The following table presents the density, maximum zone-centre phonon frequency without LO shift and lattice parameter a of 9 crystals of the Cu3Au type that contain aluminium, as calculated with PET-OMAD-S using UPET 0.3.1.

```
crystal  density (g/cm³)  max. phonon at Γ, no LO shift (cm⁻¹)  a (Å)
Al3Rh              5.365                                   377   3.85
Al3Cu              4.079                                   328   3.89
LiAl3              2.281                                   365   4.00
Al3Ag              4.797                                   274   4.03
HfAl3              6.455                                   305   4.06
ScAl3              3.099                                   327   4.07
ZrAl3              4.234                                   312   4.07
LuAl3              5.923                                   256   4.16
YAl3               3.741                                   288   4.22
```

Crystals with a higher maximum zone-centre phonon frequency without LO shift generally have a smaller lattice parameter a, although the relation is not strict. One deviation concerns ScAl3 and Al3Ag. The maximum zone-centre phonon frequency without LO shift is higher for ScAl3, at 327 cm⁻¹ against 274 cm⁻¹, but the lattice parameter a of ScAl3, 4.07 Å, is larger than that of Al3Ag, 4.03 Å. Among the crystals in the table, Al3Rh has the highest maximum zone-centre phonon frequency without LO shift, at 377 cm⁻¹, and LuAl3 has the lowest maximum zone-centre phonon frequency without LO shift, at 256 cm⁻¹.